### Net spin moment per atom and lattice parameter a of crystals of space group P4/mbm that contain tin

Here we look at 6 crystals of space group P4/mbm that contain tin. Their net spin moment per atom and lattice parameter a were calculated with PBE+U, using VASP, and are given in the table.

```json
[
  {"crystal": "Gd2Au2Sn", "net moment per atom (μB)": 2.912, "a (Å)": 8.05},
  {"crystal": "Eu2Pd2Sn", "net moment per atom (μB)": 2.848, "a (Å)": 7.64},
  {"crystal": "Eu2Ni2Sn", "net moment per atom (μB)": 2.835, "a (Å)": 7.11},
  {"crystal": "GdNi9Sn2", "net moment per atom (μB)": 0.566, "a (Å)": 8.20},
  {"crystal": "EuNi9Sn2", "net moment per atom (μB)": 0.487, "a (Å)": 8.23},
  {"crystal": "Gd2Si2Sn", "net moment per atom (μB)": 0.000, "a (Å)": 7.33}
]
```

In this table we could not see any clear relation between the lattice parameter a and the net spin moment per atom. Looking at the lattice parameter a, the two ends are EuNi9Sn2 (8.23 Å) and Eu2Ni2Sn (7.11 Å).